**Worked example: formation energy and lattice parameter c of crystals of space group P2/m that contain molybdenum**

This table gives calculated values of formation energy and lattice parameter c for 7 crystals of space group P2/m that contain molybdenum. The calculations were done with optB88-vdW in SIESTA.

```
crystal,formation energy (eV/atom),c (Å)
TiTaMo2,-0.096,5.338
Nb3MoSi8,-0.321,8.100
Ti3MoSi8,-0.287,8.040
TaNbMo2,-0.097,5.363
MoSnS4,-0.736,6.619
TaWMo2,-0.095,5.314
W3MoSi8,-0.221,7.955
```

There is a tendency here: the higher the formation energy, the smaller the lattice parameter c. It does not hold for every pair. Compare Ti3MoSi8 with MoSnS4. Although Ti3MoSi8 has the higher formation energy of the two (-0.287 eV/atom and -0.736 eV/atom), its lattice parameter c of 8.040 Å is larger than the 6.619 Å of MoSnS4.